**Comparison of estimated Vickers hardness, formation energy and Poisson's ratio across crystals that contain aluminium**

Calculations with MACE-MPA-0 in MACE gave the estimated Vickers hardness, formation energy and Poisson's ratio of the 7 crystals that contain aluminium shown below.

```
crystal        structure  estimated Vickers hardness (GPa)  formation energy (eV/atom)  Poisson's ratio
Al2InBAs4             Cm                               4.3                      -0.108           0.3141
AlGa3InSbAs4          Cm                               4.0                      -0.288           0.2923
AlGa2In2As5           Cm                               3.9                      -0.318           0.3088
Al2GaIn2As2P3         Pm                               4.9                      -0.375           0.3070
Al3In2As3P2         Imm2                               4.9                      -0.406           0.3098
Al2Ga5As5P2          R3m                               5.7                      -0.407           0.2886
AlGa4InP6             R3                               6.1                      -0.414           0.2855
```

At the two ends of the range in formation energy stand Al2InBAs4, with -0.108 eV/atom, and AlGa4InP6, with -0.414 eV/atom. The estimated Vickers hardness and the formation energy broadly move in opposite directions across the table.

An exception is Al2InBAs4. With a higher estimated Vickers hardness than AlGa2In2As5 (4.3 GPa and 3.9 GPa), it has the higher formation energy (-0.108 eV/atom and -0.318 eV/atom). Dividing the table by whether the crystals contain phosphorus gives 4 crystals with a mean formation energy of -0.400 eV/atom and a remainder with a mean of -0.238 eV/atom.